### Table of lattice parameter b, lattice parameter c and mean nearest-neighbour distance for crystals of space group Pmm2 that contain platinum

I ran LDA calculations in the unnamed plane-wave code for 8 crystals of space group Pmm2 that contain platinum, and the table gives the lattice parameter b, lattice parameter c and mean nearest-neighbour distance that came out of them.

```
crystal      b (Å)  c (Å)  mean nearest-neighbour distance (Å)
Ti2TaCo6Pt3  3.686  10.90                                 2.52
Ti2TaPt3Rh6  3.820  11.52                                 2.67
Ti2TaNi6Pt3  3.724  10.80                                 2.55
Fe2CoNi5Pt4  3.621  10.92                                 2.53
NiCu7Ag2Pt2  3.686  11.06                                 2.55
Ti2TaCu6Pt3  3.911  10.65                                 2.58
MnFe2Ni5Pt4  3.640  10.98                                 2.54
Fe2Ni5PdPt4  3.699  11.09                                 2.53
```

The largest lattice parameter c in the table belongs to Ti2TaPt3Rh6, at 11.52 Å, and the smallest to Ti2TaCu6Pt3, at 10.65 Å. There is no clear tendency linking the lattice parameters b and the lattice parameters c of these crystals.